The table holds 14 tantalum-doped crystals. It lists their maximum atomic spin moment and maximum gap near the Fermi level. VASP 6.6.1 was used to compute these with HSE06. The crystal structures were relaxed beforehand with r2SCAN.

<table>
<tr><th>crystal</th><th>crystal structure</th><th>defect</th><th>max. spin moment of an atom (μB)</th><th>max. gap near the Fermi level (eV)</th></tr>
<tr><td>HfWO5</td><td>Cc</td><td>Ta-doped, cell of 28 atoms</td><td>0.666</td><td>2.0</td></tr>
<tr><td>Cu2ZnSnS4</td><td>I-4</td><td>Ta-doped, cell of 32 atoms</td><td>0.665</td><td>1.0</td></tr>
<tr><td>HfNb3O6</td><td>R-3</td><td>Ta-doped, cell of 40 atoms</td><td>0.093</td><td>1.2</td></tr>
<tr><td>InP</td><td>zinc blende</td><td>Ta-doped, cell of 32 atoms</td><td>1.126</td><td>0.9</td></tr>
<tr><td>ZrSiO4</td><td>I4_1/amd</td><td>Ta-doped, cell of 48 atoms</td><td>0.778</td><td>4.2</td></tr>
<tr><td>WSnO5</td><td>Pm</td><td>Ta-doped, cell of 28 atoms</td><td>0.172</td><td>2.4</td></tr>
<tr><td>Rb3Cr2Cl9</td><td>P6_3/mmc</td><td>Ta-doped, cell of 28 atoms</td><td>3.271</td><td>2.8</td></tr>
<tr><td>Hf2Si3C5</td><td>R3m</td><td>Ta-doped, cell of 30 atoms</td><td>0.185</td><td>0.4</td></tr>
<tr><td>MgTiO3</td><td>R3c</td><td>Ta-doped, cell of 40 atoms</td><td>0.258</td><td>4.6</td></tr>
<tr><td>Mn3WO6</td><td>R-3</td><td>Ta-doped, cell of 40 atoms</td><td>4.522</td><td>2.1</td></tr>
<tr><td>CuInS2</td><td>I-42d</td><td>Ta-doped, cell of 32 atoms</td><td>1.227</td><td>0.7</td></tr>
<tr><td>ZnTe</td><td>zinc blende</td><td>Ta-doped, cell of 32 atoms</td><td>1.690</td><td>1.1</td></tr>
<tr><td>Mg3WN4</td><td>Pmn2_1</td><td>Ta-doped, cell of 32 atoms</td><td>0.234</td><td>4.0</td></tr>
<tr><td>HfW2O8</td><td>P-3m1</td><td>Ta-doped, cell of 33 atoms</td><td>0.687</td><td>3.7</td></tr>
</table>

In this table, the maximum atomic spin moment and the maximum gap near the Fermi level show no clear relation. The 7 crystals that contain oxygen have a mean maximum gap near the Fermi level of 2.9 eV. The remaining crystals average 1.6 eV.